We computed the maximum shift of a host atom and defect formation energy of 14 point defects in crystals that contain nitrogen at the r2SCAN level in VASP 6.6.1, and the table gathers the values.

\begin{tabular}{lrrrr}
\hline
crystal & crystal structure & defect & max. shift of a host atom (Å) & defect formation energy (eV) \\
\hline
Al3Ga2InN6 & Cm & Al vacancy (site 1 of 3), cell of 35 atoms & 0.309 & 9.446 \\
AlGaIn6N8 & P3m1 & N interstitial, cell of 33 atoms & 0.521 & 3.721 \\
Ge5SnN8 & Pm & Sn interstitial, cell of 29 atoms & 1.209 & 3.511 \\
ZrHfCN & P3m1 & N vacancy, cell of 35 atoms & 0.137 & 2.879 \\
Ga4InN5 & I-4 & He interstitial, cell of 31 atoms & 0.046 & 2.197 \\
ZrNbCN & R3m & C vacancy, cell of 27 atoms & 0.131 & 1.815 \\
WMo3N4 & P-6m2 & N vacancy (next to 6 Mo), cell of 31 atoms & 0.062 & 1.693 \\
HfTiCN & I-4m2 & C vacancy (next to 2 Hf and 4 Ti), cell of 31 atoms & 0.126 & 1.428 \\
TiTaCN & P4/mmm & C-on-N antisite, cell of 32 atoms & 0.053 & 0.860 \\
TaVN & P4/nmm & V-on-Ta antisite, cell of 24 atoms & 0.030 & 0.321 \\
Zr2Ti3N5 & C2/m & Ti-on-Zr antisite, cell of 30 atoms & 0.061 & 0.005 \\
ScAl2N3 & Immm & Sc-on-Al antisite, cell of 30 atoms & 0.098 & -1.008 \\
TiMo3CN3 & P3m1 & Ti-on-Mo antisite (site 3 of 3), cell of 32 atoms & 0.019 & -1.966 \\
Si3Ge3N8 & R-3m & Si-on-Ge antisite, cell of 28 atoms & 0.065 & -2.599 \\
\hline
\end{tabular}

Looking at the maximum shift of a host atom, the largest value belongs to the Sn interstitial in Ge5SnN8 (1.209 Å) and the smallest to the Ti-on-Mo antisite in TiMo3CN3 (0.019 Å). The defect formation energy and the maximum shift of a host atom largely go together in this set: a higher defect formation energy usually comes with a larger maximum shift of a host atom. Compare the He interstitial in Ga4InN5 and the Sc-on-Al antisite in ScAl2N3. The He interstitial in Ga4InN5 has the higher defect formation energy, 2.197 eV against -1.008 eV, yet the maximum shift of a host atom of the He interstitial in Ga4InN5, at 0.046 Å, is smaller than the 0.098 Å of the Sc-on-Al antisite in ScAl2N3. The defects considered here are neutral. Their energies are given for atoms exchanged with the pure elements.